Calculations with PBEsol in VASP have given us the change in volume per atom, maximum gap near the Fermi level and substitution energy of 11 germanium-doped crystals, which are set out in the table below.

```
crystal,crystal structure,defect,change in volume (%),max. gap near the Fermi level (eV),substitution energy (eV)
SnSiO4,P-42_1m,"Ge-doped, cell of 24 atoms",-3.089,2.164,-0.19
Mg2SiSnN4,I-4,"Ge-doped, cell of 32 atoms",-2.209,2.308,-0.93
Al2GaIn2N5,R3m,"Ge-doped, cell of 30 atoms",-1.548,0.364,-0.17
AlInO3,R32,"Ge-doped, cell of 40 atoms",-0.670,2.192,1.35
Ga2HgTe4,I-4,"Ge-doped, cell of 35 atoms",0.342,0.461,1.06
Sr4As2O,I4/mmm,"Ge-doped, cell of 35 atoms",0.482,0.637,2.15
CdTe,zinc blende,"Ge-doped, cell of 32 atoms",0.708,0.645,1.37
AlGa2N3,Cmc2_1,"Ge-doped, cell of 24 atoms",2.149,2.153,4.20
SiO2,P4_2/mnm,"Ge-doped, cell of 24 atoms",2.408,4.413,3.36
Al2B3P5,Cm,"Ge-doped, cell of 30 atoms",3.345,0.513,0.96
C,diamond,"Ge-doped, cell of 54 atoms",3.671,3.545,6.71
```

Among these crystals, Ge-doped C has the largest change in volume per atom, at 3.671 %, while Ge-doped SnSiO4 has the smallest, at -3.089 %. There is a general tendency for the change in volume per atom to be larger where the substitution energy is higher, even if not every crystal follows it. This tendency does not hold everywhere. Ge-doped Sr4As2O has a higher substitution energy than Ge-doped Al2B3P5 (2.15 eV against 0.96 eV), yet its change in volume per atom of 0.482 % is smaller than the 3.345 % of Ge-doped Al2B3P5. The mean change in volume per atom of the 3 crystals that contain silicon is -0.963 %. The crystals that remain have a mean change in volume per atom of 1.060 %. The defect energies are for neutral defects, taking the pure elements as the reservoir for the atoms that are added or removed.